The table below gives the band gaps of 8 crystals of space group R3m that contain oxygen, calculated with PBEsol in GPAW. The crystal structures were relaxed beforehand with PBE, a different method from the one used for the values here. Mean atomic masses are included for reference. They are fixed by the composition and do not come from the calculations.

```
crystal     mean atomic mass (u)  band gap (eV)
BaZrHfSnO6                    62            3.0
PbTiO3                        61            2.4
MgTiO3                        24            2.3
Al2O3                         20            3.9
TiSnPb2O6                     68            2.4
HfSnPb2O6                     81            2.9
Li2MnCo3O8                    27            0.0
LuAlO3                        50            3.5
```

The band gap ranges from 0.0 eV for Li2MnCo3O8 up to 3.9 eV for Al2O3. Within this set, knowing the mean atomic mass of a crystal says little about its band gap.